For 16 crystals of space group C2, the Poisson's ratio, transverse speed of sound and minimum optical phonon frequency were computed with the unnamed plane-wave code using PBEsol. The values are collected in the table below.

| crystal | Poisson's ratio | transverse speed of sound (km/s) | min. optical phonon at Γ (cm⁻¹) |
|---|---|---|---|
| TiNbSi3Ge | 0.194 | 4.7 | 148.4 |
| ZrTiSi3Ge | 0.208 | 4.4 | 133.3 |
| YAlSi2O7 | 0.300 | 4.3 | 109.7 |
| LuScSi2O7 | 0.311 | 3.7 | 117.3 |
| YScTa2O8 | 0.316 | 3.1 | 114.4 |
| Cd2Si2AsP3 | 0.291 | 3.0 | 57.8 |
| LuYTa2O8 | 0.300 | 3.0 | 107.4 |
| Al2Cu2SeS3 | 0.324 | 3.0 | 72.5 |
| Li2Al2SeS3 | 0.306 | 2.9 | 100.1 |
| Cd2Ge2AsP3 | 0.287 | 2.7 | 53.9 |
| ZnCu2SiSe2S2 | 0.321 | 2.6 | 69.2 |
| Si2GeSnO8 | −0.011 | 2.5 | 65.1 |
| Si2SnO6 | 0.195 | 2.5 | 108.9 |
| Cd2Sn2AsP3 | 0.301 | 2.4 | 50.9 |
| Na2Al2SeS3 | 0.353 | 2.1 | 78.2 |
| In2Ag2SeS3 | 0.379 | 1.7 | 27.6 |

The table shows a general tendency for the minimum optical phonon frequency to rise with the transverse speed of sound, even if individual crystals depart from it. The tendency is not without exceptions. Thus Cd2Si2AsP3 has a higher transverse speed of sound than Si2SnO6 (3.0 km/s against 2.5 km/s), yet its minimum optical phonon frequency is lower: 57.8 cm⁻¹ compared with 108.9 cm⁻¹. A clear trend appears in Cd2Si2AsP3 57.8 cm⁻¹, Cd2Ge2AsP3 53.9 cm⁻¹, Cd2Sn2AsP3 50.9 cm⁻¹: with each step down the group, the minimum optical phonon frequency decreases.